The table below lists the band gap, density and volume per atom of 9 crystals that contain hafnium, as I calculated them with LDA in GPAW 26.7.0. The mean atomic mass in the table is not a calculated result. It follows from the formula.

<table>
<tr><th>crystal</th><th>structure</th><th>band gap (eV)</th><th>mean atomic mass (u)</th><th>density (g/cm³)</th><th>volume per atom (Å³)</th></tr>
<tr><td>Hf3TiO8</td><td>I-42m</td><td>3.4</td><td>59</td><td>9.4</td><td>10.45</td></tr>
<tr><td>HfTaCN</td><td>P4/mmm</td><td>0.0</td><td>96</td><td>14.6</td><td>10.95</td></tr>
<tr><td>HfSiS</td><td>P4/nmm</td><td>0.0</td><td>80</td><td>8.3</td><td>15.87</td></tr>
<tr><td>HfS2</td><td>P6_3/mmc</td><td>0.0</td><td>81</td><td>6.6</td><td>20.37</td></tr>
<tr><td>Hf3Ge3N8</td><td>P-6</td><td>1.6</td><td>62</td><td>7.2</td><td>14.27</td></tr>
<tr><td>HfSiO4</td><td>I4_1/amd</td><td>5.4</td><td>45</td><td>7.1</td><td>10.55</td></tr>
<tr><td>HfGeO3</td><td>R3m</td><td>3.5</td><td>60</td><td>7.3</td><td>13.53</td></tr>
<tr><td>HfZnN2</td><td>P3m1</td><td>2.2</td><td>68</td><td>9.8</td><td>11.51</td></tr>
<tr><td>SrHfO3</td><td>cubic perovskite</td><td>3.7</td><td>63</td><td>7.7</td><td>13.49</td></tr>
</table>

Separating out the 4 crystals that contain oxygen gives a mean band gap of 4.0 eV for them and 0.8 eV for the rest. As a rule, the band gap falls as the mean atomic mass rises in this table, though not in every case. One deviation concerns SrHfO3 and Hf3TiO8: with 63 u against 59 u, SrHfO3 has the higher mean atomic mass, yet its band gap, 3.7 eV, is larger than the 3.4 eV of Hf3TiO8. I expect the band gaps from LDA to be smaller than measured ones, as is usual for this method. Because LDA usually underestimates volumes slightly, the densities given here are likely slightly above measured values.